**Basal-plane Drude plasma energy and density of crystals that contain cadmium**

This entry covers 7 crystals that contain cadmium. Their basal-plane Drude plasma energy and density come from PBE calculations run in VASP. The column for the mean atomic mass is taken from the formula rather than from the calculations.

```
crystal	structure	mean atomic mass (u)	basal-plane Drude plasma energy (eV)	density (g/cm³)
CdAg	R-3m	110.1	8.950	9.407
Zn2CdSb2	P-3m1	97.3	4.670	6.491
YCd2Ge2	P-3m1	91.8	4.647	6.430
CdAg	P-6m2	110.1	7.568	9.218
TiCd	P4/nmm	80.1	4.361	6.921
CdBi2	P6/mmm	176.8	7.013	9.578
ZrCd	P4/nmm	101.8	4.801	7.610
```

A higher mean atomic mass tends to come with a higher basal-plane Drude plasma energy in this table. CdBi2 does not fit this tendency. Its mean atomic mass is higher than that of CdAg (R-3m) (176.8 u against 110.1 u), yet its basal-plane Drude plasma energy is lower (7.013 eV against 8.950 eV).